**Calculated elastic constant C13 and heat capacity at 300 K for crystals of space group I-4m2**

The table lists elastic constant C13 and heat capacity at 300 K for 8 crystals of space group I-4m2, all calculated with PBEsol in VASP 6.6.1.

```
crystal    C13 (GPa)  isobaric heat capacity at 300 K (J/(K·mol of atoms))
MgZn2Se2S      52.37                                                 23.16
In3As2N        59.02                                                 23.02
Al2InAsP2      57.77                                                 21.86
Al3As2P        58.21                                                 21.66
Zn2CdO3       121.89                                                 20.59
GaIn2Sb3       34.85                                                 24.16
Al2InN3       145.92                                                 16.92
SiGe5          46.57                                                 22.70
```

In most pairs of crystals, the one with the higher elastic constant C13 had the lower heat capacity at 300 K. In3As2N and Al2InAsP2 did not fit the tendency. In3As2N had the higher elastic constant C13, 59.02 GPa against 57.77 GPa, and still the higher heat capacity at 300 K, 23.02 J/(K·mol of atoms) against 21.86 J/(K·mol of atoms). The highest elastic constant C13 was found for Al2InN3, at 145.92 GPa. The lowest elastic constant C13 was that of GaIn2Sb3, at 34.85 GPa.